Point defects in crystals that contain oxygen: maximum atomic spin moment, distance to the site's neighbours and change in volume per atom

The calculations used PBE0 as implemented in the unnamed code. They were carried out for 6 point defects in crystals that contain oxygen. The table gives the resulting maximum atomic spin moment, distance to the site's neighbours and change in volume per atom.

```
crystal  crystal structure                      defect  max. spin moment of an atom (μB)  mean distance to neighbours (Å)  change in volume (%)
Ca2SiO4             I4/mmm   H-doped, cell of 35 atoms                              0.11                            1.842                  1.07
CaGe2O5               Pbam  Ga-doped, cell of 32 atoms                              0.46                            1.914                  1.36
AlAgO2                R-3m   P-doped, cell of 52 atoms                              0.38                            2.353                  2.97
LiC2O2                C2/m   P-doped, cell of 50 atoms                              0.12                            1.512                  3.54
In2O3                 R-3c                      25% Au                              0.95                            2.208                  0.75
GdTaO4                C2/c   P-doped, cell of 24 atoms                              6.95                            2.442                  4.77
```

- In most pairs of crystals, the one with the larger distance to the site's neighbours also has the larger maximum atomic spin moment.
- An exception appears with H-doped Ca2SiO4 and P-doped LiC2O2. With 1.842 Å, H-doped Ca2SiO4 has the larger distance to the site's neighbours, while P-doped LiC2O2 has 1.512 Å. The maximum atomic spin moment of H-doped Ca2SiO4, 0.11 μB, is smaller than the 0.12 μB of P-doped LiC2O2.
- No crystal in the table exceeds the distance to the site's neighbours of P-doped GdTaO4, which is 2.442 Å. None falls below that of P-doped LiC2O2, which is 1.512 Å.